The table below covers 6 crystals of space group R3m that contain sulfur. Its columns give the c-axis lattice thermal conductivity at 300 K, volume per atom and lattice parameter c. None of these values was measured. They come from r2SCAN calculations in VASP. The column for mean atomic mass needs no calculation. The formula gives it directly.

```
crystal	c-axis lattice thermal conductivity at 300 K (W/(m K))	mean atomic mass (u)	volume per atom (Å³)	c (Å)
Zn2BeS3	16	39.3	17.8	27.28
MgZn2S3	12	41.9	20.5	28.53
Zn2HgS3	1	71.3	21.6	29.36
MgZnSeS	13	50.2	22.7	19.74
ZnCdSeS	9	72.2	24.0	20.03
ZnHgSeS	1	94.3	24.3	20.46
```

Crystals with a higher c-axis lattice thermal conductivity at 300 K tend to have a lower mean atomic mass. MgZnSeS and MgZn2S3 break the pattern. MgZnSeS has the higher c-axis lattice thermal conductivity at 300 K, at 13 W/(m K) against 12 W/(m K). Its mean atomic mass, 50.2 u, is higher than the 41.9 u of MgZn2S3.